The table lists the minimum direct gap and volume per atom of 18 crystals that contain cadmium, calculated with r2SCAN+D3(BJ) in GPAW 26.7.0. Unlike the other columns, the mean atomic mass is fixed by the chemical formula.

<table>
<tr><th>crystal</th><th>structure</th><th>minimum direct gap (eV)</th><th>volume per atom (Å³)</th><th>mean atomic mass (u)</th></tr>
<tr><td>CdI2</td><td>R-3m</td><td>2.6</td><td>36.3</td><td>122</td></tr>
<tr><td>CdI2</td><td>P6_3mc</td><td>2.8</td><td>36.2</td><td>122</td></tr>
<tr><td>MgCdTe2</td><td>R3m</td><td>1.9</td><td>33.7</td><td>98</td></tr>
<tr><td>CdHgTeSe</td><td>Pmm2</td><td>0.2</td><td>31.7</td><td>130</td></tr>
<tr><td>ZnCdTe2</td><td>P3m1</td><td>1.3</td><td>31.0</td><td>108</td></tr>
<tr><td>ZnCdTe2</td><td>P-4m2</td><td>1.4</td><td>30.9</td><td>108</td></tr>
<tr><td>CdGeBr6</td><td>R3</td><td>1.8</td><td>29.4</td><td>83</td></tr>
<tr><td>HgCdSe2</td><td>P-4m2</td><td>0.2</td><td>28.8</td><td>118</td></tr>
<tr><td>MgCd2Se3</td><td>P3m1</td><td>1.6</td><td>27.5</td><td>81</td></tr>
<tr><td>CdCu2SiTe4</td><td>I-42m</td><td>0.8</td><td>27.4</td><td>97</td></tr>
<tr><td>CdSnS2</td><td>R3m</td><td>1.0</td><td>27.3</td><td>74</td></tr>
<tr><td>CdHgSeS</td><td>P3m1</td><td>0.3</td><td>27.1</td><td>106</td></tr>
<tr><td>ZnCdSe2</td><td>P-4m2</td><td>1.4</td><td>25.1</td><td>84</td></tr>
<tr><td>K2CdCl2F2</td><td>P4/mmm</td><td>4.8</td><td>25.0</td><td>43</td></tr>
<tr><td>CdCl2</td><td>P4_2/nmc</td><td>3.4</td><td>24.5</td><td>61</td></tr>
<tr><td>BeCd2Se3</td><td>P3m1</td><td>1.5</td><td>24.3</td><td>78</td></tr>
<tr><td>Zn2CdS3</td><td>P3m1</td><td>2.0</td><td>21.0</td><td>57</td></tr>
<tr><td>ZnCdB4H16</td><td>Cmm2</td><td>4.4</td><td>8.4</td><td>11</td></tr>
</table>

Crystals with a higher mean atomic mass mostly have a larger volume per atom as well. An exception: HgCdSe2, with a higher mean atomic mass than MgCdTe2 (118 u against 98 u), has a volume per atom of 28.8 Å³, which is smaller than the 33.7 Å³ of MgCdTe2.

Likewise, CdHgSeS has a higher mean atomic mass than CdGeBr6 (106 u vs. 83 u) and nevertheless a smaller volume per atom (27.1 Å³ vs. 29.4 Å³). Averaged over the 5 crystals that contain zinc, the volume per atom is 23.3 Å³. Averaged over the others, it is 29.2 Å³. In the table, CdI2 (R-3m) has the largest volume per atom, at 36.3 Å³, and ZnCdB4H16 has the smallest volume per atom, at 8.4 Å³.